For 9 crystals that contain gold, the elastic constant C33, minimum optical phonon frequency and elastic constant C12 were calculated with PET-OMat-S in UPET. The values are given below.

| crystal | C33 (GPa) | min. optical phonon at Γ (cm⁻¹) | C12 (GPa) |
|---|---|---|---|
| Mg6AgAu (P4/mmm) | 57 | 55.0 | 36.9 |
| InAuSb2 (P3m1) | 70 | 41.1 | 38.4 |
| AuPdSn2 (P3m1) | 124 | 31.0 | 75.2 |
| Mn3Au3O8 (R32) | 125 | -101.1 | 125.7 |
| CuAgAu3Sn3 (P3m1) | 137 | 41.1 | 70.8 |
| VZn2Au (P4/mmm) | 148 | 64.2 | 61.8 |
| Au5Pd3 (I4/mmm) | 169 | 59.9 | 118.2 |
| CoAuSi4 (R-3m) | 179 | 42.0 | 136.2 |
| Cu6Au (R-3m) | 215 | 37.0 | 119.3 |

The highest elastic constant C12 in the table is found for CoAuSi4 (136.2 GPa), the lowest for Mg6AgAu (36.9 GPa). A tendency is seen for the elastic constant C33 to be higher in crystals whose elastic constant C12 is higher. Against the tendency, the elastic constant C33 of AuPdSn2 is lower than that of VZn2Au (124 GPa against 148 GPa), although AuPdSn2 has the higher elastic constant C12 (75.2 GPa against 61.8 GPa). A further exception is found for Mn3Au3O8 and Au5Pd3: Mn3Au3O8 has the higher elastic constant C12 (125.7 GPa against 118.2 GPa), yet its elastic constant C33 is lower than that of Au5Pd3 (125 GPa against 169 GPa).

A negative value in the phonon frequency table is to be read as an imaginary frequency. This means the structure is not stable as given.